Table of change in volume per atom and distance to the site's neighbours for point defects in crystals that contain gallium

Each row of the table is one of 8 point defects in crystals that contain gallium. The columns give the change in volume per atom and distance to the site's neighbours. All entries were obtained with PET-OMat-S in UPET.

| crystal | crystal structure | defect | change in volume (%) | mean distance to neighbours (Å) |
|---|---|---|---|---|
| AlGaSbP | P3m1 | 11.1% Hg | 0.4 | 2.702 |
| GaIn2Sb3 | P3m1 | Zn-doped, cell of 24 atoms | −2.3 | 2.663 |
| AlGa2As2P | P3m1 | Sn-doped, cell of 24 atoms | 2.2 | 2.597 |
| Cr3Ga | Pm-3n | Ge-doped, cell of 32 atoms | −0.3 | 2.556 |
| GaInSb2 | P3m1 | Si-doped, cell of 36 atoms | −1.8 | 2.536 |
| Ga2Cu2SeS3 | C2 | 12.5% Pd | 0.8 | 2.426 |
| ScAlGa2N4 | P3m1 | Zr-doped, cell of 32 atoms | 0.3 | 2.049 |
| GaAlN2 | P3m1 | 11.1% Ge | −0.2 | 1.897 |

The distance to the site's neighbours ranges from 1.897 Å for GaAlN2 with 11.1% Ge to 2.702 Å for AlGaSbP with 11.1% Hg. The distances to the site's neighbours and the changes in volume per atom of these crystals appear unrelated. The mean distance to the site's neighbours is 2.634 Å for the 3 crystals that contain antimony. For the rest it is 2.305 Å.